**Table of surface energy and minimum direct gap for films that contain sodium**

The following 11 films that contain sodium were calculated with PBEsol in SIESTA, and the table gives their surface energy and minimum direct gap.

| crystal | crystal structure | film | surface energy (J/m²) | minimum direct gap (eV) |
|---|---|---|---|---|
| Na2HCl(11-20) | R-3m | 5.6 Å | 0.418 | 3.1 |
| NaF(001) | rock salt | 11.6 Å | 0.338 | 6.1 |
| NaClO4(001) | Cmcm | 7.1 Å | 0.154 | 6.2 |
| NaHO(010) | P2_1/m | 8.4 Å | 0.492 | 3.1 |
| NaCl(001) | rock salt | 8.4 Å | 0.198 | 5.3 |
| NaCuSe(100) | P4/nmm | 6.0 Å | 0.545 | 0.5 |
| NaScTeS(11-20) | R3m | 6.0 Å | 0.724 | 0.9 |
| NaAgO(110) | I4/mmm | 19.9 Å | 0.416 | 1.5 |
| K4NaCl5(001) | I4/m | 6.1 Å | 0.171 | 5.5 |
| K2Na3Cl5(100) | I4/mmm | 8.4 Å | 0.311 | 4.6 |
| Cs2NaScI6(110) | Fm-3m | 12.6 Å | 0.163 | 2.0 |

Crystals with a higher surface energy tend to have a smaller minimum direct gap, though not in every case. A counterexample is NaF(001) against Cs2NaScI6(110): its surface energy is higher (0.338 J/m² against 0.163 J/m²), but its minimum direct gap of 6.1 eV is larger than the 2.0 eV of Cs2NaScI6(110). At the upper end of the minimum direct gap range is NaClO4(001) with 6.2 eV. At the lower end is NaCuSe(100) with 0.5 eV.